Crystals of space group Fm-3m that contain chlorine: minimum direct gaps

The data set covers 11 crystals of space group Fm-3m that contain chlorine. Their minimum direct gaps are computed values, from HSE06@PBE calculations run in GPAW 26.7.0. Structures were taken as relaxed with PBEsol prior to the calculations reported here. Unlike the other columns, the mean atomic mass comes straight from the composition and involves no calculation of the crystal.

| crystal | minimum direct gap (eV) | mean atomic mass (u) |
|---|---|---|
| Rb2TeCl6 | 3.6 | 56.8 |
| Rb2TlBiCl6 | 2.4 | 79.7 |
| Rb2InAgCl6 | 2.2 | 60.6 |
| Cs2AgSbCl6 | 3.3 | 70.8 |
| Na2PtCl6 | 3.0 | 50.4 |
| Cs2LiYCl6 | 6.5 | 57.4 |
| K2PtCl6 | 3.1 | 54.0 |
| K2InAgCl6 | 2.2 | 51.4 |
| Rb2PtCl6 | 3.3 | 64.3 |
| Cs2YAgCl6 | 5.9 | 67.5 |
| Cs2PtCl6 | 3.4 | 74.8 |

No consistent link between mean atomic mass and minimum direct gap is apparent in these data. Of the crystals in the table, 4 contain caesium. Their mean minimum direct gap is 4.8 eV, whereas the others average 2.8 eV. Not every crystal in this data set has necessarily been made. The calculations do not settle that question, and some entries are purely theoretical.